The following 12 crystals of space group Pm-3m that contain sulfur were calculated with PBEsol. The program was VASP. The table shows their heat capacity at 300 K and Poisson's ratio.

```
crystal  isobaric heat capacity at 300 K (J/(K·mol of atoms))  Poisson's ratio
La3YS4                                                  23.92             0.29
Y4Se3S                                                  24.55             0.32
Ca4Se3S                                                 24.09             0.23
Ca3PbS4                                                 23.84             0.25
Li8Se3S                                                 22.04             0.19
Ca3MgS4                                                 23.85             0.23
Mg3PbS4                                                 24.40             0.24
Li8SeS3                                                 21.55             0.19
Li8Te3S                                                 22.73             0.21
Na8Se3S                                                 24.54             0.25
Li8TeS3                                                 21.96             0.20
LaPb3S4                                                 25.20             0.38
```

We may divide the table into two groups. The 4 crystals that contain lithium have a mean Poisson's ratio of 0.20. The others have one of 0.27. A trend is visible. Crystals with a higher heat capacity at 300 K mostly show a higher Poisson's ratio.

Ca4Se3S is an exception. Its heat capacity at 300 K is higher than that of Ca3PbS4 (24.09 J/(K·mol of atoms) against 23.84 J/(K·mol of atoms)). Yet its Poisson's ratio, 0.23, is lower than that of Ca3PbS4, 0.25. Another exception appears when Mg3PbS4 is compared with La3YS4. Mg3PbS4 has a higher heat capacity at 300 K (24.40 J/(K·mol of atoms) against 23.92 J/(K·mol of atoms)). Its Poisson's ratio is still lower (0.24 against 0.29).